The table lists the calculated maximum atomic spin moment, defect formation energy, maximum gap near the Fermi level and outward shift of the neighbours of 8 point defects in crystals that contain boron. All values were obtained with PBEsol in VASP.

```
crystal    crystal structure                                                                               defect  max. spin moment of an atom (μB)  defect formation energy (eV)  max. gap near the Fermi level (eV)  mean outward shift of neighbours (Å)
AlBN2                     Pm                                                         Al vacancy, cell of 31 atoms                              0.19                           5.5                               1.066                                  -0.1
AlInBN3                   Cm                                            N vacancy (site 5 of 6), cell of 35 atoms                              0.10                           3.8                               0.325                                   0.0
Li3BS3                  Pnma                                           Li vacancy (site 2 of 2), cell of 27 atoms                              0.17                           3.5                               2.765                                   0.0
Al2B3N5                   Cm                                           Al vacancy (site 2 of 2), cell of 29 atoms                              0.33                           6.9                               3.071                                   0.0
GaBO3                   R-3c                                                         Ga vacancy, cell of 39 atoms                              0.26                          10.2                               4.235                                   0.1
Al3BN4                 P-42m  Al vacancy (site 1 of 2), +2.4% biaxial strain in the (001) plane, cell of 31 atoms                              0.42                           8.1                               2.357                                   0.2
K3Na3B2S6                P-1                                      B-on-S antisite (site 1 of 3), cell of 28 atoms                              0.18                           5.6                               0.658                                   0.2
B3SbAs2                 P3m1                                           As vacancy (site 1 of 2), cell of 23 atoms                              0.30                           4.3                               0.585                                   0.7
```

The highest defect formation energy in the table is found for the Ga vacancy in GaBO3, at 10.2 eV, and the lowest for the Li vacancy in Li3BS3, at 3.5 eV. Where the maximum atomic spin moment is larger, the defect formation energy is mostly higher too. One deviation from the trend is found when the Al vacancy in Al2B3N5 is compared with the Ga vacancy in GaBO3: with a larger maximum atomic spin moment (0.33 μB against 0.26 μB), the Al vacancy in Al2B3N5 nevertheless has a defect formation energy that is lower (6.9 eV against 10.2 eV). Defect energies are reported for neutral defects, with atoms exchanged with the pure elements.